For 11 films that contain indium, the ionisation energy and minimum direct gap were calculated with PBE+D3(BJ) in GPAW. The results follow. The geometries come from an earlier relaxation with PBEsol.

\begin{tabular}{lrrrr}
\hline
crystal & crystal structure & film & ionisation energy (eV) & minimum direct gap (eV) \\
\hline
In3As2P(11-20) & P3m1 & 8.5 Å & 4.9 & 1.110 \\
LiInTe2(11-20) & P3m1 & 9.0 Å & 5.5 & 1.135 \\
Ga2InAs2P(100) & I-4m2 & 8.1 Å & 4.8 & 1.131 \\
In2SbAs(11-20) & R3m & 6.7 Å & 4.6 & 0.598 \\
AlGaInP3(010) & Imm2 & 9.9 Å & 5.3 & 1.407 \\
AgInTe2(11-20) & R3m & 4.6 Å & 5.3 & 1.622 \\
AlIn2P3(010) & Imm2 & 12.2 Å & 5.2 & 1.663 \\
InBP2(11-20) & R3m & 3.6 Å & 5.4 & 1.228 \\
GaInO3(100) & C2/m & 6.4 Å & 6.8 & 1.989 \\
In2CuAgS4(100) & I-4 & 5.6 Å & 5.0 & 0.921 \\
GaIn2P3(100) & I-4m2 & 4.0 Å & 5.3 & 1.535 \\
\hline
\end{tabular}

At the two ends of the range in minimum direct gap stand GaInO3(100), with 1.989 eV, and In2SbAs(11-20), with 0.598 eV. A higher ionisation energy generally goes with a larger minimum direct gap. Compare LiInTe2(11-20) and AlIn2P3(010). The ionisation energy is higher for LiInTe2(11-20) (5.5 eV) than for AlIn2P3(010) (5.2 eV), while the minimum direct gap is smaller for LiInTe2(11-20) (1.135 eV) than for AlIn2P3(010) (1.663 eV). The 3 crystals that contain arsenic have a mean minimum direct gap of 0.946 eV, against 1.438 eV for the others.